Here is a table of 17 point defects in crystals that contain arsenic with their distance to the site's neighbours and change in volume per atom, all calculated with SevenNet-l3i5 in SevenNet 0.13.0.

| crystal | crystal structure | defect | mean distance to neighbours (Å) | change in volume (%) |
|---|---|---|---|---|
| Al2AsP | P-4m2 | O-doped, cell of 32 atoms | 1.987 | −3.4 |
| Li2Zn2AsP | R3m | C-doped, +1.2% biaxial strain in the (0001) plane, cell of 24 atoms | 2.304 | −2.3 |
| Al2GaInSbAs3 | P1 | 25% Ge | 2.505 | −1.3 |
| Al2GaInSb2As2 | Pm | 25% S, +1.2% biaxial strain in the (001) plane | 2.666 | −0.6 |
| In3SbAsP | P3m1 | Cd-doped, cell of 24 atoms | 2.730 | −0.5 |
| In4SbAs3 | P-43m | 6.25% Cd | 2.703 | −0.4 |
| Al2Ga3As5 | R3m | Zn-doped, cell of 30 atoms | 2.482 | −0.2 |
| BeCdGe2As4 | I-4 | Ga-doped, cell of 40 atoms | 2.501 | 0.0 |
| Al3In2SbAs4 | R3m | Se-doped, cell of 30 atoms | 2.624 | 0.1 |
| AlGaSbAs | P3m1 | 11.1% Si | 2.484 | 0.2 |
| AlGa3AsN3 | P3m1 | C-doped, cell of 32 atoms | 1.950 | 1.2 |
| Al4AsP3 | R3m | In-doped, cell of 32 atoms | 2.543 | 1.6 |
| Ga2CuAsS2 | I-4m2 | In-doped, cell of 30 atoms | 2.574 | 1.6 |
| Al2AsN | Cm | Sn-doped, cell of 32 atoms | 2.233 | 1.7 |
| Nb3AsP2 | C2 | Te-doped, cell of 36 atoms | 2.698 | 1.8 |
| K3Li3AsP | R3m | Te-doped, cell of 32 atoms | 2.649 | 3.1 |
| Ga2AsP | P-4m2 | 25% Hg | 2.602 | 6.2 |

Looking at the distance to the site's neighbours, the range runs from 1.950 Å for C-doped AlGa3AsN3 up to 2.730 Å for Cd-doped In3SbAsP. I could not see any consistent connection between the distances to the site's neighbours and the changes in volume per atom in this set. The mean distance to the site's neighbours is 2.646 Å for the 5 crystals that contain indium and 2.417 Å for all the others. The distance to the site's neighbours is almost identical for In-doped Ga2CuAsS2 (2.574 Å) and Ga2AsP with 25% Hg (2.602 Å), while the change in volume per atom is quite different: 1.6 % against 6.2 %.